### Results for crystals of space group Pm: effective hole mass and band gap

The table lists the effective hole mass and band gap of 7 crystals of space group Pm, calculated with r2SCAN+D3(BJ) in GPAW. The mean atomic mass is not a calculated result but follows directly from the formula.

```
crystal,hole mass (mₑ),band gap (eV),mean atomic mass (u)
W3MoTe2SeS5,0.916,0.805,95.16
WSeS,0.732,1.018,98.29
Ga8Se7S,0.337,1.476,71.42
W2Mo2SeS7,0.734,0.958,71.91
W4Se5S3,0.746,1.058,102.20
W3MoTe2Se2S4,0.944,0.787,99.07
W3MoTe2Se5S,0.988,0.817,110.80
```

The largest and smallest values of band gap are found for Ga8Se7S (1.476 eV) and W3MoTe2Se2S4 (0.787 eV) respectively. Ranked by effective hole mass, the crystals largely fall in the reverse order in band gap, but the match is not exact. W4Se5S3 is an exception to this: its effective hole mass is larger than that of WSeS (0.746 mₑ against 0.732 mₑ), yet its band gap is larger (1.058 eV against 1.018 eV). Crystals that contain molybdenum, 4 in total, average 0.842 eV in band gap, compared with 1.184 eV for the remaining ones.